**Values of minimum optical phonon frequency and lattice parameter c calculated for crystals with the hcp structure**

The table lists the calculated minimum optical phonon frequency and lattice parameter c of 20 crystals with the hcp structure. All values were obtained with PET-OMAD-S in UPET.

```
crystal  min. optical phonon at Γ (cm⁻¹)   c (Å)
Be                                 466.2  3.5511
Fe                                 248.4  3.8426
Cu                                 105.2  4.1298
Ru                                 207.0  4.2442
Os                                 168.2  4.3062
Rh                                 158.5  4.3375
Re                                 113.8  4.4420
Ti                                 135.9  4.5847
Al                                 144.4  4.7134
Ag                                  75.7  4.7196
Ta                                  92.9  4.9085
Li                                 126.2  4.9704
Sc                                 135.3  5.0767
Zr                                  66.2  5.1105
Mg                                 127.1  5.1524
Nb                                 −58.4  5.1820
Cd                                  31.8  5.5423
Ba                                  26.3  7.1126
K                                   30.8  7.5906
Cs                                  22.7  8.9179
```

The highest minimum optical phonon frequency in the table is found for Be, at 466.2 cm⁻¹, and the lowest for Nb, at −58.4 cm⁻¹. The minimum optical phonon frequencies and lattice parameters c in the table are broadly anticorrelated: crystals with a higher minimum optical phonon frequency mostly show a smaller lattice parameter c. This trend is not followed by Al and Cu. For Al, the minimum optical phonon frequency is 144.4 cm⁻¹ and the lattice parameter c is 4.7134 Å, while for Cu they are 105.2 cm⁻¹ and 4.1298 Å. Thus the minimum optical phonon frequency of Al is higher, but its lattice parameter c is larger. Mg and Ag constitute a further exception. The minimum optical phonon frequency of Mg (127.1 cm⁻¹) is higher than that of Ag (75.7 cm⁻¹), but its lattice parameter c (5.1524 Å) is larger than that of Ag (4.7196 Å). The phonon frequencies are tabulated with imaginary modes given as negative numbers. If one of these occurs, the structure is not stable in this form.